**Calculated elastic constant C12, density and maximum zone-centre phonon frequency without LO shift of crystals of space group I4/mmm**

We calculate the elastic constant C12, density and maximum zone-centre phonon frequency without LO shift of 13 crystals of space group I4/mmm. We use MACE-MPA-0 and run the calculations in MACE. The table below shows the results.

| crystal | C12 (GPa) | density (g/cm³) | max. phonon at Γ, no LO shift (cm⁻¹) |
|---|---|---|---|
| K5Sr2Sb3 | 13.85 | 2.9 | 130 |
| LaFe2As2 | 80.80 | 7.6 | 287 |
| Co2Pt3Si10 | 101.48 | 7.3 | 339 |
| Sr5Se4O | 32.79 | 4.4 | 356 |
| Al2Fe | 114.78 | 4.9 | 421 |
| Zr2HfN3 | 213.69 | 9.3 | 453 |
| Zr2Hf3N5 | 218.38 | 11.0 | 453 |
| CaS2 | 42.97 | 2.3 | 488 |
| W2MoN3 | 430.39 | 13.4 | 510 |
| Sc2TeO2 | 79.89 | 5.1 | 529 |
| Hf2VN3 | 181.81 | 11.4 | 596 |
| MgCd2N2 | 76.68 | 6.0 | 624 |
| Sr8Sb4H2O | 20.00 | 4.6 | 927 |

The table shows a trend. The density is usually higher in crystals whose elastic constant C12 is higher. An exception is Al2Fe against LaFe2As2. Its elastic constant C12 is higher (114.78 GPa against 80.80 GPa), yet its density is lower (4.9 g/cm³ against 7.6 g/cm³). We see the same break with CaS2 and Sr8Sb4H2O. For CaS2, the elastic constant C12 is 42.97 GPa and the density is 2.3 g/cm³. For Sr8Sb4H2O, the elastic constant C12 is 20.00 GPa and the density is 4.6 g/cm³. So CaS2 has the higher elastic constant C12, yet its density is lower.